Calculations with PBE+D3(BJ) in GPAW were carried out for 15 crystals that contain oxygen, and the resulting band gaps are tabulated below. The calculations were based on structures previously relaxed with PBEsol. The mean atomic mass column follows directly from the formula, not from the calculations.

| crystal | mean atomic mass (u) | band gap (eV) |
|---|---|---|
| Hg2O (Pn-3m) | 139 | 0.00 |
| Cd2Hg2SO3 (P4/mmm) | 88 | 0.00 |
| LuSbO3 (R-3) | 69 | 2.88 |
| SrBiSbO6 (P312) | 57 | 1.73 |
| Ba2SbAsO6 (P4/mmm) | 57 | 0.00 |
| Ag3O4 (P2_1/c) | 55 | 0.00 |
| Cd2SiO4 (spinel) | 45 | 1.25 |
| CuO (P4_2/mmc) | 40 | 0.00 |
| LiInO2 (I4_1/amd) | 38 | 2.01 |
| SnSiO4 (P2_1) | 35 | 2.51 |
| GeO2 (I4_1/amd) | 35 | 2.37 |
| AlCuO2 (P6_3/mmc) | 31 | 1.96 |
| Zn3P2O8 (P2_1/c) | 30 | 3.71 |
| Al3GaO6 (R32) | 25 | 4.84 |
| AlPO4 (P2_1) | 20 | 5.58 |

Crystals that contain aluminium, 3 in number, have a mean band gap of 4.13 eV. For the others the mean is 1.37 eV. A tendency is seen for the band gap to be smaller in crystals whose mean atomic mass is higher. LuSbO3 does not follow this tendency. Compared with CuO, it has the higher mean atomic mass (69 u against 40 u), but the larger band gap (2.88 eV against 0.00 eV).

It should be kept in mind that PBE+D3(BJ) usually gives band gaps below the measured values. The calculations do not indicate whether each crystal can be made, and some of those listed exist only on paper.